# Calculated volume per atom and density for crystals that contain beryllium

The table below covers 12 crystals that contain beryllium. Its columns give the volume per atom and density. None of these values was measured. They come from PBE calculations in VASP. The mean atomic mass is listed for comparison. It is worked out from the formula alone.

| crystal | mean atomic mass (u) | volume per atom (Å³) | density (g/cm³) |
|---|---|---|---|
| ZnBe3Se4 (P6mm) | 51 | 32.79 | 2.58 |
| BeBi2 (P6/mmm) | 142 | 27.60 | 8.56 |
| Sr2Be2Te3 (P-6m2) | 82 | 36.02 | 3.79 |
| Be2S3 (P1) | 23 | 16.00 | 2.37 |
| Be5H (P-62m) | 8 | 7.56 | 1.69 |
| Be2Pd (P6/mmm) | 41 | 10.46 | 6.58 |
| Be3Te2 (Pm-3m) | 56 | 21.96 | 4.27 |
| Zn5Be2CdHg4Te12 (P1) | 116 | 31.09 | 6.21 |
| MgBe2Te3 (P3m1) | 71 | 26.35 | 4.46 |
| LiBeAl (P3m1) | 14 | 13.56 | 1.75 |
| Be4TeSe3 (P2_1) | 50 | 18.69 | 4.45 |
| K2Be3Pd (P-3m1) | 35 | 21.71 | 2.70 |

The largest volume per atom belongs to Sr2Be2Te3 (36.02 Å³). The smallest volume per atom belongs to Be5H (7.56 Å³). In most cases a higher mean atomic mass goes with a larger volume per atom. Take BeBi2 and ZnBe3Se4. The mean atomic mass of BeBi2 is higher, 142 u against 51 u. But its volume per atom is smaller, 27.60 Å³ against 32.79 Å³. The 5 crystals that contain tellurium have a mean volume per atom of 26.82 Å³. For the others the mean is 18.53 Å³.